### A table of maximum shift of a host atom, gap between filled and empty levels and outward shift of the neighbours for point defects in crystals that contain aluminium

We report the maximum shift of a host atom, gap between filled and empty levels and outward shift of the neighbours of 6 point defects in crystals that contain aluminium, calculated at the PBEsol level with the unnamed code.

```
crystal     crystal structure                                      defect  max. shift of a host atom (Å)  gap between filled and empty levels (eV)  mean outward shift of neighbours (Å)
Mg2Al3GaO8                 Cm   O vacancy (site 6 of 6), cell of 55 atoms                          0.098                                     2.311                                  0.00
AlIn2AsP2                  Cm         In-on-Al antisite, cell of 36 atoms                          0.149                                     0.844                                  0.14
Li3AlGa2O6                 Cm   O vacancy (site 2 of 4), cell of 35 atoms                          0.347                                     1.648                                  0.11
Sc2AlGaN4                 I-4                Al vacancy, cell of 31 atoms                          0.505                                     0.000                                  0.50
AlGaInSb3                  Cm                Ga vacancy, cell of 35 atoms                          0.514                                     0.000                                 -0.36
AlIn6Sb7                   R3  Sb vacancy (site 3 of 3), cell of 41 atoms                          0.583                                     0.000                                 -0.32
```

Crystals with a larger gap between filled and empty levels tend to have a smaller maximum shift of a host atom. Compared with the In-on-Al antisite in AlIn2AsP2, the O vacancy in Li3AlGa2O6 has a larger gap between filled and empty levels (1.648 eV versus 0.844 eV) and yet a larger maximum shift of a host atom (0.347 Å versus 0.149 Å). The 3 crystals that contain indium have a mean gap between filled and empty levels of 0.281 eV, the others 1.320 eV.